## Table of formation energy, effective electron mass and effective hole mass for crystals of space group Cm

The following data cover 12 crystals of space group Cm. Their formation energy, effective electron mass and effective hole mass were calculated with r2SCAN, using VASP. The column of mean atomic mass follows directly from each formula rather than from the calculations.

```
crystal	formation energy (eV/atom)	electron mass (mₑ)	mean atomic mass (u)	hole mass (mₑ)
Zn3SnO4	-1.48	0.39	47.36	3.0
Si7GeSn2	0.09	0.28	50.66	0.2
CdHg3Pb2Te4Se2	-0.34	0.24	149.74	0.6
Al4SbAs3	-0.50	0.23	56.81	0.3
MgZnAl4O8	-2.97	0.38	23.26	3.4
ZnCd3HgSe5	-0.66	0.07	99.81	0.2
Sc5InN6	-1.74	0.56	35.30	0.5
MgZnCd4Te6	-0.64	0.11	108.74	0.3
Si5Ge3Sn2	0.07	0.24	59.57	0.1
ZrHfTi2O8	-3.56	0.94	41.12	1.8
Zr2HfTiO8	-3.68	1.06	44.73	3.4
Al5GaSbAs3P2	-0.53	0.33	51.09	0.3
```

The values of formation energy span the interval between Zr2HfTiO8, with -3.68 eV/atom, and Si7GeSn2, with 0.09 eV/atom. The effective hole masses and formation energies broadly run in opposite directions: crystals with a larger effective hole mass mostly show a lower formation energy. One departure from the tendency involves CdHg3Pb2Te4Se2 and ZnCd3HgSe5. Although CdHg3Pb2Te4Se2 has the larger effective hole mass of the two, at 0.6 mₑ against 0.2 mₑ, its formation energy of -0.34 eV/atom is higher than the -0.66 eV/atom of ZnCd3HgSe5. Taking the 4 crystals that contain oxygen separately gives a mean formation energy of -2.92 eV/atom, while the remaining crystals average -0.53 eV/atom.